Table: maximum zone-centre phonon frequency without LO shift and shear modulus of crystals that contain magnesium

For 11 crystals that contain magnesium, the maximum zone-centre phonon frequency without LO shift and shear modulus were calculated with SevenNet-l3i5 using SevenNet 0.13.0, and the results are collected in the table below.

| crystal | max. phonon at Γ, no LO shift (cm⁻¹) | shear modulus (GPa) |
|---|---|---|
| MgHfInC (P-6m2) | 505.7 | 32.0 |
| Mg4AsCl5 (P-62m) | 325.4 | 12.2 |
| Ca2MgCd2HgO6 (Cm) | 483.2 | 23.6 |
| MgZrZnRu (F-43m) | 262.9 | 18.4 |
| Mg2HgO3 (Immm) | 485.2 | 43.8 |
| MgHfO3 (Cm) | 662.9 | 57.0 |
| MgHg3Se2S2 (R3m) | 276.4 | 14.2 |
| MgZn2Cd2Te5 (Imm2) | 247.1 | 14.6 |
| MgZn7S8 (Pm) | 358.5 | 27.3 |
| MgZnCdO3 (P3m1) | 498.9 | 57.2 |
| MgZnNi (Imma) | 333.9 | 42.4 |

The highest shear modulus here is that of MgZnCdO3, 57.2 GPa, and the lowest is found for Mg4AsCl5, 12.2 GPa. Crystals with a higher shear modulus tend to have a higher maximum zone-centre phonon frequency without LO shift as well, although the trend is not perfect. MgZrZnRu and Mg4AsCl5 go against this tendency. The shear modulus is higher for MgZrZnRu (18.4 GPa) than for Mg4AsCl5 (12.2 GPa), whereas the maximum zone-centre phonon frequency without LO shift of MgZrZnRu, 262.9 cm⁻¹, is lower than that of Mg4AsCl5, 325.4 cm⁻¹. For the 4 crystals that contain oxygen, the mean shear modulus comes to 45.4 GPa. For all other crystals it is 23.0 GPa.